### Computed change in volume per atom and distance to the site's neighbours for point defects in crystals that contain carbon

The table below lists the change in volume per atom and distance to the site's neighbours of 11 point defects in crystals that contain carbon, as calculated with PET-MAD-S 1.6+D3(BJ) in UPET.

| crystal | crystal structure | defect | change in volume (%) | mean distance to neighbours (Å) |
|---|---|---|---|---|
| GeSn4C3 | P-43m | N-doped, cell of 32 atoms | -4.38 | 2.2119 |
| ScAl3C3 | P6_3/mmc | Pb-doped, cell of 56 atoms | 1.94 | 2.2324 |
| C | diamond | Si-doped, cell of 54 atoms | 3.24 | 1.7171 |
| Al4C3 | R-3m | Cd-doped, cell of 28 atoms | 2.70 | 2.2963 |
| SrB2C2 | I4/mcm | Ge-doped, cell of 40 atoms | 3.30 | 1.8080 |
| Ti2Si3C5 | R3m | 16.7% In | 1.52 | 2.1825 |
| SiC | R3m | 4.76% Ga | 1.03 | 1.9903 |
| Si5Ge3C2 | C2 | Bi-doped, cell of 30 atoms | 2.61 | 2.3139 |
| Si3SnC4 | P3m1 | 8.33% In, −1.5% biaxial strain in the (0001) plane | 1.13 | 2.1141 |
| SiPbC2 | P3m1 | 11.1% Ga | 1.07 | 2.1223 |
| Al2CS | R3m | 25% As | 2.79 | 2.3643 |

The values did not reveal any clear connection between the distance to the site's neighbours and the change in volume per atom. With almost the same distance to the site's neighbours (2.2119 Å against 2.2324 Å), N-doped GeSn4C3 and Pb-doped ScAl3C3 still differed markedly in change in volume per atom (-4.38 % against 1.94 %). The change in volume per atom ranged from -4.38 % for N-doped GeSn4C3 to 3.30 % for Ge-doped SrB2C2.